## Volume per atom and elastic constant C33 of crystals of space group P-6m2 that contain germanium

The following table collects volume per atom and elastic constant C33 for 11 crystals of space group P-6m2 that contain germanium. These are calculated values, obtained with PET-OMAD-S using UPET.

| crystal | volume per atom (Å³) | C33 (GPa) |
|---|---|---|
| La2AgPtGe2 | 22.45 | 69 |
| ZrTiGe2 | 18.39 | 181 |
| Ge2PbC | 20.64 | 150 |
| Zr4AlGe | 19.39 | 214 |
| V6GePb | 14.35 | 297 |
| ZrGeN2 | 12.24 | 275 |
| SiGe | 21.21 | 161 |
| ZnCu6Ge | 11.98 | 229 |
| HfGeN2 | 12.13 | 336 |
| Ta6AlGeC4 | 12.99 | 320 |
| Sc2CuGeN4 | 12.01 | 184 |

The elastic constant C33 and the volume per atom tend to move in opposite directions: where the elastic constant C33 is higher, the volume per atom is mostly smaller. V6GePb and Sc2CuGeN4 are one example that goes against this tendency. V6GePb has the higher elastic constant C33 (297 GPa against 184 GPa), but its volume per atom is larger: 14.35 Å³ against 12.01 Å³. A further exception is Ta6AlGeC4 compared with ZnCu6Ge: its elastic constant C33 is higher (320 GPa against 229 GPa), yet its volume per atom is larger (12.99 Å³ against 11.98 Å³). Among the crystals in the table, HfGeN2 has the highest elastic constant C33 (336 GPa), and La2AgPtGe2 has the lowest elastic constant C33 (69 GPa). ZrTiGe2 and Sc2CuGeN4 have nearly the same elastic constant C33 (181 GPa and 184 GPa), but clearly different volumes per atom: 18.39 Å³ and 12.01 Å³. The calculations describe each crystal as if it existed, but they do not show that it can be made, and some of these crystals exist only on paper.